**Mean nearest-neighbour distance, maximum zone-centre phonon frequency without LO shift and longitudinal speed of sound of crystals of space group P-6m2**

Here we compare 10 crystals of space group P-6m2 by their mean nearest-neighbour distance, maximum zone-centre phonon frequency without LO shift and longitudinal speed of sound. Every value comes from a SevenNet-0 calculation in SevenNet.

```
crystal	mean nearest-neighbour distance (Å)	max. phonon at Γ, no LO shift (cm⁻¹)	longitudinal speed of sound (km/s)
NbIr6Mo	2.724	151	4.676
NbRh6Mo	2.723	189	5.300
CoCu7	2.369	246	4.362
NbCo6Mo	2.488	255	5.665
ZrCo6Si3Ge3	2.418	462	6.183
Ca2ZnO3	2.231	540	6.120
ZrVN2	2.160	579	7.619
Ta3Nb2N5	2.232	605	6.669
Zr3MoN4	2.262	635	6.747
W3Mo2C5	2.196	750	6.679
```

Between CoCu7, at 4.362 km/s, and ZrVN2, at 7.619 km/s, lie the longitudinal speeds of sound of all the other crystals. Crystals with a higher maximum zone-centre phonon frequency without LO shift mostly have a higher longitudinal speed of sound as well. The trend does not hold for W3Mo2C5 and ZrVN2. The maximum zone-centre phonon frequency without LO shift of W3Mo2C5 (750 cm⁻¹) exceeds that of ZrVN2 (579 cm⁻¹), while the longitudinal speed of sound of W3Mo2C5 (6.679 km/s) is lower than the 7.619 km/s of ZrVN2.